# Point defects in crystals that contain magnesium: maximum atomic spin moment, defect formation energy, maximum shift of a host atom and gap between filled and empty levels

For 9 point defects in crystals that contain magnesium, the maximum atomic spin moment, defect formation energy, maximum shift of a host atom and gap between filled and empty levels were calculated with r2SCAN+rVV10 in the unnamed code. The results are listed in the table below.

```
crystal     crystal structure                                      defect  max. spin moment of an atom (μB)  defect formation energy (eV)  max. shift of a host atom (Å)  gap between filled and empty levels (eV)
Mg3BN3                 P4/mmm  Mg vacancy (5-fold site), cell of 55 atoms                               0.4                          3.35                           0.17                                       0.0
MgZn3Cd2O6                 Cm  Cd vacancy (site 2 of 2), cell of 35 atoms                               0.3                          5.29                           0.23                                       0.0
RbMgF3       cubic perovskite                Mg vacancy, cell of 39 atoms                               0.2                         13.94                           0.12                                       0.0
Mg2SiO4                spinel                Mg vacancy, cell of 55 atoms                               0.2                          9.07                           0.14                                       0.0
MgMnTeO6                 P312           Te interstitial, cell of 28 atoms                               2.3                          5.96                           2.09                                       0.2
Mg6NiO8                 Fm-3m           Mg interstitial, cell of 31 atoms                               0.9                         -4.67                           0.24                                       0.5
KMgF3        cubic perovskite                 F vacancy, cell of 39 atoms                               0.0                          7.33                           0.04                                       1.5
Mg2VO3                   Immm   O vacancy (site 2 of 2), cell of 47 atoms                               2.3                          6.57                           0.11                                       2.2
MgO                 rock salt            F interstitial, cell of 55 atoms                               0.6                          2.36                           0.79                                       2.3
```

Of the crystals listed, the Te interstitial in MgMnTeO6 has the largest maximum shift of a host atom, 2.09 Å, and the F vacancy in KMgF3 has the smallest, 0.04 Å. With some exceptions, the crystals with higher defect formation energies are those with smaller maximum shifts of a host atom. The tendency does not hold for the Mg vacancy in RbMgF3 and the F vacancy in KMgF3. The defect formation energy of the Mg vacancy in RbMgF3, 13.94 eV, is higher than that of the F vacancy in KMgF3, 7.33 eV, but its maximum shift of a host atom, 0.12 Å, is larger than the 0.04 Å of the F vacancy in KMgF3. Defect energies are for neutral defects, with atoms exchanged with the pure elements.